Refractive index and shear modulus of crystals that contain zinc

The values in the table were obtained from LDA calculations in VASP and cover the refractive index and shear modulus of 12 crystals that contain zinc.

| crystal | structure | long-wavelength refractive index | shear modulus (GPa) |
|---|---|---|---|
| Mg3ZnSe4 | P3m1 | 2.318 | 18 |
| MgZnSe2 | P3m1 | 2.454 | 20 |
| CdZnS2 | P-4m2 | 2.523 | 26 |
| ZnBeSe2 | P-4m2 | 2.589 | 41 |
| MgZnO2 | P-4m2 | 1.926 | 44 |
| MgZnO2 | P3m1 | 1.928 | 45 |
| ScZnInO4 | R3m | 2.142 | 56 |
| Ca2ZnO3 | P-3m1 | 2.071 | 58 |
| MgZnSn2O6 | R3 | 2.054 | 70 |
| Sc2ZnO4 | spinel | 2.137 | 80 |
| MgZnGe2O6 | R3 | 1.981 | 88 |
| Mg3ZnO4 | P4/mmm | 1.889 | 120 |

The highest refractive index in the table was found for ZnBeSe2 (2.589), the lowest refractive index for Mg3ZnO4 (1.889). Crystals with a higher shear modulus mostly had a lower refractive index.

The tendency did not hold for Sc2ZnO4 and MgZnO2 (P-4m2). Although the shear modulus of Sc2ZnO4 was higher (80 GPa, compared with 44 GPa), its refractive index came out higher (2.137, compared with 1.926). Another exception was found for ZnBeSe2 and Mg3ZnSe4. Although the shear modulus of ZnBeSe2 was higher (41 GPa, compared with 18 GPa for Mg3ZnSe4), its refractive index of 2.589 was higher than the 2.318 of Mg3ZnSe4. A mean refractive index of 2.016 was found for the 8 crystals that contain oxygen, and one of 2.471 for all others.